# Ionisation energy, minimum direct gap, surface energy and electron affinity for films with (100) faces

For 16 films with (100) faces, the ionisation energy, minimum direct gap, surface energy and electron affinity below were calculated with PBE using the unnamed plane-wave code.

```
crystal	crystal structure	film	ionisation energy (eV)	minimum direct gap (eV)	surface energy (J/m²)	electron affinity (eV)
BeCdSn2P4(100)	I-4	5.7 Å	4.61	0.992	0.6	3.7
AlIn2As2N(100)	Imm2	7.7 Å	4.78	0.152	0.3	4.6
Cu2GeSe3(100)	Imm2	4.0 Å	4.79	0.613	0.2	4.2
Ga2InAs3(100)	Imm2	6.1 Å	4.97	0.901	0.5	4.5
In5AsP4(100)	Imm2	6.4 Å	5.15	0.872	0.6	4.5
GaAlAs2(100)	Pmn2_1	8.1 Å	5.17	1.183	0.6	4.0
BiSbSe3(100)	Pnma	17.4 Å	5.32	1.018	0.0	4.4
GaCuS2(100)	Pmn2_1	5.7 Å	5.34	0.995	0.3	4.3
AlGa4P5(100)	Imm2	5.8 Å	5.49	0.804	0.8	5.0
Li3PSe2S2(100)	P-42_1m	9.2 Å	5.94	2.099	0.2	3.9
AuPS4(100)	I-4	6.6 Å	6.20	1.284	-0.2	5.1
Zn2CdO3(100)	Cmc2_1	10.2 Å	6.30	0.947	0.8	5.4
ZrSO(100)	P4/nmm	3.6 Å	6.41	2.249	0.3	4.4
In2O3(100)	C2/m	6.4 Å	6.49	1.082	0.5	5.4
InHO2(100)	Pmn2_1	6.7 Å	6.68	1.655	1.0	5.1
Al2O3(100)	C2/m	17.4 Å	6.83	4.477	0.6	2.6
```

The ionisation energy is highest for Al2O3(100) and lowest for BeCdSn2P4(100), at 6.83 eV and 4.61 eV. Minimum direct gap and ionisation energy tend to rise together: a larger minimum direct gap mostly means a higher ionisation energy. Against this, GaAlAs2(100) has a larger minimum direct gap than Zn2CdO3(100) (1.183 eV against 0.947 eV) but a lower ionisation energy (5.17 eV against 6.30 eV). Likewise, the minimum direct gap of BeCdSn2P4(100) is larger than that of AlGa4P5(100) (0.992 eV against 0.804 eV), while its ionisation energy is lower (4.61 eV against 5.49 eV). The ionisation energy averages 6.54 eV among the 5 crystals that contain oxygen and 5.25 eV among the others.